### Table: minimum direct gaps of crystals that contain aluminium

For 12 crystals that contain aluminium, we calculated the minimum direct gaps with revPBE+D3(BJ), using CP2K. The results are collected in the following table. All calculations start from structures relaxed beforehand with PBEsol. The mean atomic mass in the table is not a calculated result. It follows directly from the formula.

```
crystal     structure  minimum direct gap (eV)  mean atomic mass (u)
Al4GaN5           R3m                     3.22                    25
ZnAl2O4        spinel                     4.15                    26
GaAlN2             Pm                     3.06                    31
AlGa3O6            Cm                     2.84                    33
AlIn2BN4          I-4                     1.62                    40
AlIn2Cu3O6       C2/m                     1.21                    45
AlGa2In3N6       P3m1                     0.22                    50
AlIn2N3         I-4m2                     0.62                    50
AlGaIn2S6       P-6m2                     0.40                    52
AlGa2In2P5        R3m                     1.00                    55
Al5SbAs4          R3m                     0.79                    56
AlInBAs3         Imm2                     0.29                    63
```

The minimum direct gap is largest for ZnAl2O4 (4.15 eV) and smallest for AlGa2In3N6 (0.22 eV). On the whole, a larger minimum direct gap tends to come with a lower mean atomic mass. An exception: Al5SbAs4 has a minimum direct gap of 0.79 eV and AlGa2In3N6 one of 0.22 eV, so the minimum direct gap of Al5SbAs4 is larger. Even so, the mean atomic mass of Al5SbAs4 (56 u) is higher than that of AlGa2In3N6 (50 u).